# Mean nearest-neighbour distance and surface energy of films with (110) faces that contain ruthenium from calculation

Calculations with MACE-MPA-0 in MACE provided the mean nearest-neighbour distance and surface energy of the 11 films with (110) faces that contain ruthenium listed here.

```
crystal         crystal structure    film  mean nearest-neighbour distance (Å)  surface energy (J/m²)
TiAlRu2(110)              Heusler  12.8 Å                                2.599                  2.464
Al5Cu3Ru2(110)               C2/m  15.9 Å                                2.499                  1.620
Al2CuRu(110)                 Cmme   6.4 Å                                2.529                  1.590
TiRuO4(110)                I4_1md   9.3 Å                                1.891                  0.922
CoNiRu2(110)                 Pmmm   6.3 Å                                2.557                  2.164
NiPtRu2(110)                 P4mm   7.6 Å                                2.547                  2.400
TiRu(110)               CsCl type   8.7 Å                                2.621                  2.403
IrRu(110)                  P4/mmm   5.7 Å                                2.658                  3.018
Mn2RuSi(110)                F-43m   6.1 Å                                2.479                  2.027
AgRu3(110)                 P4/mmm   3.8 Å                                2.589                  2.080
Hf2NiRu(110)               P4/mmm   9.1 Å                                2.627                  1.678
```

Crystals with a larger mean nearest-neighbour distance mostly have a higher surface energy as well. Hf2NiRu(110) and NiPtRu2(110) run against this tendency. The mean nearest-neighbour distance is 2.627 Å for Hf2NiRu(110) and 2.547 Å for NiPtRu2(110), but the surface energy of Hf2NiRu(110), 1.678 J/m², is lower than that of NiPtRu2(110), 2.400 J/m².

The comparison of Al2CuRu(110) with Mn2RuSi(110) likewise departs from the trend: with a larger mean nearest-neighbour distance of 2.529 Å against 2.479 Å, Al2CuRu(110) still has a lower surface energy, 1.590 J/m² compared with 2.027 J/m². In this set, TiRuO4(110) has the smallest mean nearest-neighbour distance, 1.891 Å, and IrRu(110) the largest, 2.658 Å.